The following table contains calculated values of the defect formation energy and outward shift of the neighbours for 19 point defects in crystals that contain ruthenium. The calculations were carried out in VASP with r2SCAN.

```
crystal	crystal structure	defect	defect formation energy (eV)	mean outward shift of neighbours (Å)
Ir2RuWO8	Cmm2	O vacancy (site 2 of 4), cell of 23 atoms	3.6	-0.14
RuB2	Pmmn	B-on-Ru antisite, cell of 24 atoms	4.9	-0.07
RuAs2	Pnnm	Ru vacancy, cell of 23 atoms	3.3	-0.06
NbAlRu2	Heusler	Ru vacancy, cell of 31 atoms	2.9	-0.06
RuSb2	Pnnm	Ru vacancy, cell of 23 atoms	1.3	-0.05
RuWO4	Cmmm	O vacancy (next to 2 Ru and 1 W), cell of 23 atoms	4.5	-0.04
Al4NiRhRu2	Pmm2	Rh vacancy, cell of 31 atoms	2.7	-0.02
Ru5Si3	Pbam	Ru vacancy (next to 8 Ru and 6 Si), cell of 31 atoms	1.3	-0.01
Al4Ir2Ru2Mo	P3m1	Ru-on-Ir antisite (next to 7 Al and 1 Ru), cell of 36 atoms	1.3	0.00
ZrRuP	P-62m	P-on-Ru antisite, cell of 27 atoms	1.3	0.01
Ti5NbRu6	I4/mmm	Ti-on-Ru antisite (next to 2 Nb and 6 Ti), cell of 24 atoms	1.3	0.01
Ba3CaRu2O9	P6_3/mmc	Ba vacancy (site 1 of 2), cell of 29 atoms	8.2	0.03
Ru4SiGe3	R3	Ru-on-Si antisite, cell of 32 atoms	2.9	0.06
RuMoN2	P6_3/mmc	Mo vacancy, cell of 31 atoms	0.7	0.07
TiAlRu2	Heusler	Ti-on-Ru antisite, cell of 32 atoms	0.6	0.09
Al2CoRu	P4/mmm	Al-on-Ru antisite, cell of 32 atoms	0.5	0.11
Ba3ZnRu2O9	P-3m1	O vacancy (next to 2 Ru), cell of 29 atoms	3.7	0.15
RuS2	Pa-3	S-on-Ru antisite, cell of 24 atoms	7.2	0.15
TiRuO4	P-42_1m	O vacancy (next to 1 Ru and 2 Ti), cell of 23 atoms	3.2	0.24
```

The Ba vacancy in Ba3CaRu2O9 is found to have the highest defect formation energy in the table (8.2 eV), while the Al-on-Ru antisite in Al2CoRu has the lowest (0.5 eV). The values of the defect formation energy and of the outward shift of the neighbours show no evident relation to each other in this table.

The energies listed apply to neutral defects, where atoms are exchanged with the pure elements.